# Crystals of space group P4mm that contain oxygen: birefringence, band gap and electronic permittivity

This table shows the birefringence, band gap and electronic permittivity of 9 crystals of space group P4mm that contain oxygen. None of the values is measured: all were calculated in VASP 6.6.1 with PBEsol.

\begin{tabular}{lrrr}
\hline
crystal & birefringence, extraordinary less ordinary index & band gap (eV) & electronic relative permittivity \\
\hline
Ti2SnPbO6 & -0.0679 & 0.820 & 6.9 \\
SrTi2SnO6 & -0.1860 & 1.242 & 6.8 \\
SrTiO3 & -0.0321 & 1.825 & 6.3 \\
Ca2TiSnO6 & -0.0380 & 2.050 & 4.8 \\
SrZrO3 & -0.0188 & 3.328 & 4.6 \\
CaZrO3 & -0.0434 & 3.391 & 4.3 \\
MgTiO3 & -0.0660 & 2.828 & 4.2 \\
Mg2HfTiO6 & -0.0300 & 2.672 & 4.0 \\
MgHfO3 & -0.0119 & 1.975 & 3.9 \\
\hline
\end{tabular}

Crystals with a higher electronic permittivity tend to have a lower birefringence. We should not read too much into this tendency. For SrTiO3 the electronic permittivity is 6.3 and for MgTiO3 it is 4.2, so SrTiO3 has the higher electronic permittivity. Its birefringence, however, is higher, at -0.0321 against -0.0660.

Whether all of these crystals can be made is a question that calculations of this kind leave open, and some of them exist only on paper.